Listed here are 10 crystals of two elements and their band gap and mean nearest-neighbour distance, each value calculated by VASP 6.6.1 with PBE+D3.

```json
[
  {"crystal": "SnO2 (P6_222)", "band gap (eV)": 1.87, "mean nearest-neighbour distance (Å)": 1.95},
  {"crystal": "BP (zinc blende)", "band gap (eV)": 1.22, "mean nearest-neighbour distance (Å)": 1.96},
  {"crystal": "Li3P (P6_3/mmc)", "band gap (eV)": 0.64, "mean nearest-neighbour distance (Å)": 2.43},
  {"crystal": "ZnCu (P4mm)", "band gap (eV)": 0.00, "mean nearest-neighbour distance (Å)": 2.51},
  {"crystal": "CdS (P6_3mc)", "band gap (eV)": 1.13, "mean nearest-neighbour distance (Å)": 2.54},
  {"crystal": "Mg3P2 (P-3m1)", "band gap (eV)": 1.20, "mean nearest-neighbour distance (Å)": 2.57},
  {"crystal": "AgCl (rock salt)", "band gap (eV)": 0.91, "mean nearest-neighbour distance (Å)": 2.76},
  {"crystal": "InSb (zinc blende)", "band gap (eV)": 0.00, "mean nearest-neighbour distance (Å)": 2.85},
  {"crystal": "InAu (CsCl type)", "band gap (eV)": 0.00, "mean nearest-neighbour distance (Å)": 3.00},
  {"crystal": "Sr3Ca (Cu3Au type)", "band gap (eV)": 0.00, "mean nearest-neighbour distance (Å)": 4.15}
]
```

A larger mean nearest-neighbour distance generally goes with a smaller band gap here, though not in every case. Compare Mg3P2 and Li3P. Mg3P2 has a larger mean nearest-neighbour distance (2.57 Å vs 2.43 Å), but its band gap is larger: 1.20 eV vs 0.64 eV. For ZnCu and CdS, mean nearest-neighbour distance nearly matches (2.51 Å vs 2.54 Å), but band gap does not (0.00 eV vs 1.13 eV). Band gaps calculated with PBE+D3 usually come out smaller than measured.